## Band gap, lattice parameter c and volume per atom for a set of crystals of space group Cmm2 that contain oxygen

This table gives calculated values of band gap, lattice parameter c and volume per atom for 7 crystals of space group Cmm2 that contain oxygen. The calculations were done with AM05 in VASP. The mean atomic mass is included for comparison. It follows from the formula rather than from the calculations.

```
crystal,band gap (eV),mean atomic mass (u),c (Å),volume per atom (Å³)
TiIrW2O8,0.00,61,5.69,10.89
Nb2MoO8,1.33,37,3.94,13.91
IrRuW2O8,0.00,66,5.65,10.87
ZrHfTi2O8,2.32,41,6.17,11.45
Ta2MoO8,1.35,53,3.89,13.81
IrW2MoO8,0.00,65,5.57,10.97
V2MoO8,0.88,30,4.14,13.15
```

The volume per atom ranges from 10.87 Å³ for IrRuW2O8 up to 13.91 Å³ for Nb2MoO8. The mean atomic mass and the volume per atom tend to move in opposite directions in this table, although not without exception. Not every pair follows this. The volume per atom of Nb2MoO8 (13.91 Å³) is larger than that of V2MoO8 (13.15 Å³), even though Nb2MoO8 has a higher mean atomic mass, 37 u against 30 u. If we pick out the 3 crystals that contain tungsten, their average volume per atom is 10.91 Å³. For the others, it is 13.08 Å³.